For 20 crystals that contain arsenic, we calculated the density and mean nearest-neighbour distance with PET-OMat-S, using UPET, and collect the results in the following table. Unlike the other columns, the mean atomic mass does not come from the calculations but simply from the formula.

```
crystal             density (g/cm³)  mean nearest-neighbour distance (Å)  mean atomic mass (u)
B3Sb2As (I-4m2)                5.75                               2.2040                 58.48
Al3Ga2InAs2P4 (Cm)             3.72                               2.4146                 50.75
AlGa4InAs3P3 (P1)              4.41                               2.4329                 61.53
Ga3As2P (Pmm2)                 4.74                               2.4341                 65.00
AlInAsP (R3m)                  4.13                               2.4509                 61.92
Ga2In2AsP3 (Fmm2)              4.59                               2.4629                 67.12
Na3AsS4 (I-43m)                2.50                               2.4684                 34.02
Mg3AsH3 (Pm-3m)                2.08                               2.4699                 21.55
NaFeNiAs2 (I-4m2)              5.45                               2.4940                 57.47
GaSb2AsP2 (Cm)                 4.27                               2.5055                 75.02
Ga2AgAsSe2 (I-4m2)             5.27                               2.5160                 80.03
NaBeAs (P6_3/mmc)              3.09                               2.5305                 35.64
Ga3InSb2As2 (P3m1)             5.24                               2.6002                 89.67
Cd3BiAs2P (P-6m2)              5.51                               2.6626                103.86
Mg3As2 (Pn-3m)                 3.07                               2.6936                 44.55
ScTaGa2As2 (F222)              8.25                               2.6974                 85.87
MgIn2As (Cm)                   5.37                               2.8001                 82.22
GaIn3Bi3As (Pmm2)              6.47                               2.8213                139.51
GaTlAs2 (P4/mmm)               7.76                               2.9196                105.99
K4CdAs2 (R-3m)                 2.51                               3.0289                 59.81
```

In most cases, a higher mean atomic mass goes together with a higher density. A comparison of GaSb2AsP2 with NaFeNiAs2 runs against this tendency: GaSb2AsP2 has a higher mean atomic mass (75.02 u against 57.47 u), and yet its density, 4.27 g/cm³, is lower than the 5.45 g/cm³ of NaFeNiAs2. Its heavier atoms would make GaSb2AsP2 denser, but its volume per atom of 29.15 Å³, against 17.50 Å³ for NaFeNiAs2, more than offsets this. Density is mean atomic mass divided by volume per atom, which explains the result completely.